For 19 bismuth-doped crystals that contain tin, the change in volume per atom and distance to the site's neighbours were calculated with GFN1-xTB, using tblite. The results are given in the table below.

```
crystal    crystal structure                                                             defect  change in volume (%)  mean distance to neighbours (Å)
Ge7Sn                    R3m                                         Bi-doped, cell of 32 atoms                 0.680                             2.68
Si3Sn                   P3m1                                         Bi-doped, cell of 36 atoms                 0.842                             2.67
Si5Ge6Sn                P3m1                                         Bi-doped, cell of 48 atoms                 0.546                             2.67
Si2Ge9Sn                P3m1                                         Bi-doped, cell of 48 atoms                 0.415                             2.68
SiGe4Sn3                  Cm                                         Bi-doped, cell of 32 atoms                 0.552                             2.73
Si6SnC                   R3m                                         Bi-doped, cell of 32 atoms                 0.839                             2.59
Si7Ge3Sn2               P3m1                                         Bi-doped, cell of 36 atoms                 0.561                             2.68
Si2Sn                  I-4m2                                         Bi-doped, cell of 30 atoms                 0.498                             2.68
Si2GeSn                P-4m2  Bi-doped, +2% biaxial strain in the (001) plane, cell of 32 atoms                 0.318                             2.66
Si4Ge3Sn                P3m1                                         Bi-doped, cell of 32 atoms                 0.748                             2.67
SiGe2Sn                  R3m                                         Bi-doped, cell of 32 atoms                 0.519                             2.71
Si3Ge3Sn2               P3m1                                         Bi-doped, cell of 32 atoms                 0.861                             2.66
Si6Ge5Sn                  Cm                                         Bi-doped, cell of 24 atoms                 1.961                             2.69
Si2Ge5Sn                P3m1                                         Bi-doped, cell of 32 atoms                 0.598                             2.66
Si4SnC5                I-4m2                                         Bi-doped, cell of 50 atoms                 0.833                             2.16
Si2Ge13Sn               P3m1                                         Bi-doped, cell of 48 atoms                 0.959                             2.77
Si9Sn5                   R3m                                         Bi-doped, cell of 42 atoms                -0.993                             2.71
SiGe3Sn2                P3m1                                         Bi-doped, cell of 36 atoms                 0.408                             2.72
Si5Sn                   P2/m                                         Bi-doped, cell of 24 atoms                 0.626                             2.71
```

In this table, the distance to the site's neighbours and the change in volume per atom show no clear relation to each other.